VASP was used to calculate minimum direct gap, formation energy and mean nearest-neighbour distance at the LAK level for 11 crystals that contain germanium, and the table reports the values obtained.

```
crystal	structure	minimum direct gap (eV)	formation energy (eV/atom)	mean nearest-neighbour distance (Å)
CsGeF3	R3c	4.62	-2.7157	2.1138
SiGe7	P3m1	0.49	0.0254	2.4793
Si3Ge	P3m1	1.52	0.0352	2.3806
TiGeO4	Cmmm	1.80	-2.6317	1.9252
HfNiGe	half-Heusler	1.73	-0.6919	2.5463
GeSiC2	R3m	3.56	0.0607	1.9140
Si2Ge	Imm2	1.68	0.0230	2.3844
KSrGeO3F	P-6m2	3.01	-2.3921	2.0449
MgGeN2	Pna2_1	3.52	-0.7337	1.9305
Ti3GeO8	P2	2.89	-3.0001	1.9036
Ru4SiGe3	R3	0.35	-0.3563	2.4418
```

Mean nearest-neighbour distance and minimum direct gap tend to move in opposite directions in this table. CsGeF3 and Ti3GeO8 deviate from this tendency. CsGeF3 has the larger mean nearest-neighbour distance of the two (2.1138 Å against 1.9036 Å), yet its minimum direct gap is larger than that of Ti3GeO8 (4.62 eV against 2.89 eV). HfNiGe and Si3Ge also run counter to the tendency. Of the two, HfNiGe has the larger mean nearest-neighbour distance (2.5463 Å versus 2.3806 Å), while its minimum direct gap is larger (1.73 eV versus 1.52 eV).